Films with (100) faces that contain selenium: minimum direct gap, ionisation energy and mean nearest-neighbour distance

Below are the minimum direct gap, ionisation energy and mean nearest-neighbour distance of 16 films with (100) faces that contain selenium, as calculated using PBEsol in VASP 6.6.1.

```
crystal          crystal structure    film  minimum direct gap (eV)  ionisation energy (eV)  mean nearest-neighbour distance (Å)
Mg3Se2S(100)                 I-4m2   4.1 Å                      3.1                     6.2                                 2.43
ZrHfSe4(100)                 I-4m2   5.3 Å                      0.9                     5.8                                 2.52
AlInAg2Se4(100)                I-4  12.0 Å                      0.6                     5.8                                 2.45
NaInTeSe(100)                 C2/m  12.0 Å                      1.6                     5.7                                 2.80
ZnCd2SeS2(100)               I-4m2   4.1 Å                      2.0                     5.7                                 2.37
Ag2Se(100)                    Cmcm   9.2 Å                      1.4                     5.5                                 2.53
Cd3TeSeS(100)                 Imm2   6.5 Å                      1.2                     5.3                                 2.58
CdCu2GeSe4(100)              I-42m   5.7 Å                      0.8                     5.2                                 2.33
Te5Se(100)                      C2  17.6 Å                      0.6                     5.0                                 2.76
MgScSe2I(100)                I-4m2   6.4 Å                      0.2                     4.9                                 2.61
LiBiTeSe(100)               Pmn2_1   6.7 Å                      0.7                     4.9                                 2.78
Sn2SeS(100)                 Pmn2_1   4.1 Å                      1.0                     4.9                                 2.66
Te2Se(100)                      C2  10.8 Å                      0.6                     4.8                                 2.65
Pb5Se3S2(100)               I4/mmm   8.5 Å                      1.1                     4.6                                 2.80
Pb5TeSe4(100)                 C2/m   6.3 Å                      0.6                     4.6                                 2.85
Pb3TeSeS(100)                 I4mm   6.5 Å                      0.7                     4.5                                 2.78
```

A higher ionisation energy tends to go with a smaller mean nearest-neighbour distance, although not in every case. NaInTeSe(100) and MgScSe2I(100) are an exception: the ionisation energy of NaInTeSe(100) is higher (5.7 eV against 4.9 eV), but its mean nearest-neighbour distance of 2.80 Å is larger than that of MgScSe2I(100) (2.61 Å). For mean nearest-neighbour distance, the extremes are Pb5TeSe4(100) at 2.85 Å and CdCu2GeSe4(100) at 2.33 Å, the former being the largest and the latter the smallest in the table.